The table lists the defect formation energy, maximum shift of a host atom and outward shift of the neighbours of 11 point defects in crystals that contain aluminium. The values were calculated with MACE-MPA-0 in MACE 0.3.16.

| crystal | crystal structure | defect | defect formation energy (eV) | max. shift of a host atom (Å) | mean outward shift of neighbours (Å) |
|---|---|---|---|---|---|
| Al2AsP | Cm | Al vacancy (site 1 of 6), cell of 47 atoms | 3.7 | 0.4 | −0.137 |
| AlGaO3 | R3c | Ga-on-Al antisite, cell of 40 atoms | 3.0 | 0.1 | 0.054 |
| Al4Co2PtRu | Cmmm | Al-on-Pt antisite, −1.5% biaxial strain in the (001) plane, cell of 32 atoms | 1.7 | 0.1 | 0.009 |
| Al2Cu | Cmcm | Al vacancy (next to 6 Al and 6 Cu), cell of 35 atoms | 0.2 | 0.6 | −0.070 |
| TiAl4Cu | Cmmm | Ti-on-Al antisite (site 5 of 5), cell of 24 atoms | 0.8 | 0.3 | −0.083 |
| ScAlN2 | P-4m2 | Al vacancy, cell of 31 atoms | 6.7 | 0.5 | 0.533 |
| Al2Ga2GeO8 | C2/m | Ga-on-Al antisite, cell of 26 atoms | 3.0 | 0.1 | 0.057 |
| Ba5Al5Pb | P-6m2 | Ba vacancy (14-fold site), cell of 32 atoms | 1.5 | 0.6 | −0.102 |
| Al5Co2 | P6_3/mmc | Al-on-Co antisite (6-fold site), cell of 28 atoms | 4.0 | 0.1 | 0.124 |
| AlBiO3 | R3c | Bi vacancy, cell of 39 atoms | 4.5 | 0.2 | 0.117 |
| Al2FeB6 | C2/m | B vacancy (site 2 of 3), cell of 26 atoms | 1.2 | 0.3 | 0.017 |

Most crystals with a larger outward shift of the neighbours also show a higher defect formation energy. The B vacancy in Al2FeB6 goes against this tendency when set beside the Al vacancy in Al2AsP. Its outward shift of the neighbours is larger (0.017 Å against −0.137 Å). Its defect formation energy is lower (1.2 eV against 3.7 eV).

Each defect is neutral. Its energy is given for atoms exchanged with the pure elements.